### Calculated elastic constant C13, Young's modulus and transverse speed of sound for crystals of two elements

The table below lists the elastic constant C13, Young's modulus and transverse speed of sound of 11 crystals of two elements, all calculated with PBE+D3 in CP2K 2026.2.

| crystal | structure | C13 (GPa) | Young's modulus (GPa) | transverse speed of sound (km/s) |
|---|---|---|---|---|
| BaLi2 | P6/mmm | 7 | 15 | 1.669 |
| BaSb2 | P6/mmm | 12 | 28 | 1.316 |
| P2Se3 | R-3m | 18 | 62 | 2.305 |
| SiPb3 | P3m1 | 19 | 27 | 1.185 |
| HgTe | wurtzite | 27 | 29 | 1.182 |
| CdTe | wurtzite | 28 | 32 | 1.438 |
| Ba2S3 | I4_1md | 28 | 38 | 1.849 |
| SiC | wurtzite | 47 | 447 | 7.751 |
| SiC | P6_3mc | 50 | 450 | 7.782 |
| Ba2O3 | I4_1md | 50 | 64 | 2.123 |
| ZnO | wurtzite | 93 | 103 | 2.617 |

The Young's modulus and the transverse speed of sound broadly move together here. Where the Young's modulus is higher, the transverse speed of sound is mostly higher too. Compare HgTe with BaLi2. Although HgTe has a higher Young's modulus (29 GPa versus 15 GPa), its transverse speed of sound is lower (1.182 km/s versus 1.669 km/s). The highest Young's modulus belongs to SiC (P6_3mc) (450 GPa), the lowest Young's modulus to BaLi2 (15 GPa). The 3 crystals that contain silicon have a mean Young's modulus of 308 GPa, the others one of 46 GPa.